# Computed minimum optical phonon frequency, volume per atom, effective electron mass and effective hole mass for a set of crystals that contain oxygen

The table below summarises the minimum optical phonon frequency, volume per atom, effective electron mass and effective hole mass of 6 crystals that contain oxygen. All values were obtained from HSE06+D3 calculations performed in VASP.

| crystal | structure | min. optical phonon at Γ (cm⁻¹) | volume per atom (Å³) | electron mass (mₑ) | hole mass (mₑ) |
|---|---|---|---|---|---|
| HgO | Pnma | 37 | 17.2 | 1.32 | 1.24 |
| CSO | R3m | 86 | 22.9 | 1.47 | 4.12 |
| H4CN2O | P-42_1m | 50 | 8.9 | 0.78 | 4.71 |
| SeCO | R3m | 77 | 25.6 | 1.39 | 2.76 |
| CO2 | Pnma | 51 | 15.3 | 0.73 | 3.95 |
| SO2 | Aea2 | 51 | 19.0 | 2.78 | 2.06 |

In broad terms, the volume per atom tends to be larger where the minimum optical phonon frequency is higher. CSO and SeCO run counter to this tendency. The minimum optical phonon frequency of CSO (86 cm⁻¹) exceeds that of SeCO (77 cm⁻¹), whereas the volume per atom of CSO (22.9 Å³) is smaller than that of SeCO (25.6 Å³). H4CN2O and SO2 have nearly the same minimum optical phonon frequency (50 cm⁻¹ and 51 cm⁻¹) but clearly different values of the volume per atom (8.9 Å³ and 19.0 Å³).